Calculated formation energy, Debye temperature and elastic constant C33 of crystals that contain lead

Calculations with vdW-DF-cx in SIESTA yield the formation energy, Debye temperature and elastic constant C33 of 7 crystals that contain lead, which the table collects.

| crystal | structure | formation energy (eV/atom) | elastic Debye temperature (K) | C33 (GPa) |
|---|---|---|---|---|
| Li2SnPb | P4/mmm | -0.32 | 178 | 48.0 |
| GeSnPb2 | P-4m2 | 0.26 | 146 | 49.6 |
| HgPbTe2 | R-3m | -0.25 | 138 | 64.3 |
| Sn2PbSe2S | P3m1 | -0.62 | 241 | 80.0 |
| GePbSeS | R3m | -0.54 | 260 | 84.7 |
| ZnPbSeS | R3m | -0.64 | 228 | 106.7 |
| YPbPTe | P4/mmm | -0.78 | 253 | 161.7 |

On the whole, a higher elastic constant C33 goes with a lower formation energy. Compare GeSnPb2 and Li2SnPb: the first has the higher elastic constant C33, 49.6 GPa against 48.0 GPa, but its formation energy is higher, 0.26 eV/atom against -0.32 eV/atom. Among the crystals, 3 contain tin. Their elastic constants C33 average 59.2 GPa, those of the others 104.3 GPa. With 161.7 GPa, YPbPTe has the highest elastic constant C33 of all, while the elastic constant C33 of Li2SnPb, 48.0 GPa, is the lowest in the table.

These calculations leave open whether all the crystals can be made, and a number of them exist only on paper.